Below are 8 films with (100) faces that contain phosphorus with their band gap and ionisation energy. All values were calculated in the unnamed plane-wave code at the r2SCAN level. These calculations use geometries relaxed earlier with PBEsol.

```
crystal          crystal structure                   film  band gap (eV)  ionisation energy (eV)
PaSbP(100)                       –  9 Å, P at the surface          0.196                   4.438
Ga5SbAs2P2(100)               Imm2                  8.0 Å          0.861                   4.870
ZnBeGeSnP4(100)                I-4                  8.1 Å          0.888                   5.149
In5Bi2P3(100)                I-4m2                  4.4 Å          0.911                   4.483
In5Sb2P3(100)                I-4m2                  8.7 Å          0.933                   4.869
AlIn2SbP2(100)                Imm2                 10.5 Å          0.948                   5.133
Al5As2P3(100)                 Imm2                  7.9 Å          1.630                   5.894
Li3PS4(100)                  I-42m                 13.9 Å          2.469                   5.962
```

There is a general tendency here for a higher ionisation energy to go with a larger band gap. Ga5SbAs2P2(100) goes against this: its ionisation energy is higher than that of In5Bi2P3(100) (4.870 eV against 4.483 eV), yet its band gap of 0.861 eV is smaller than the 0.911 eV of In5Bi2P3(100). Split by whether they contain antimony: 4 crystals do, with a mean ionisation energy of 4.827 eV, and the rest average 5.372 eV. The highest ionisation energy in the table is that of Li3PS4(100) (5.962 eV), the lowest that of PaSbP(100) (4.438 eV).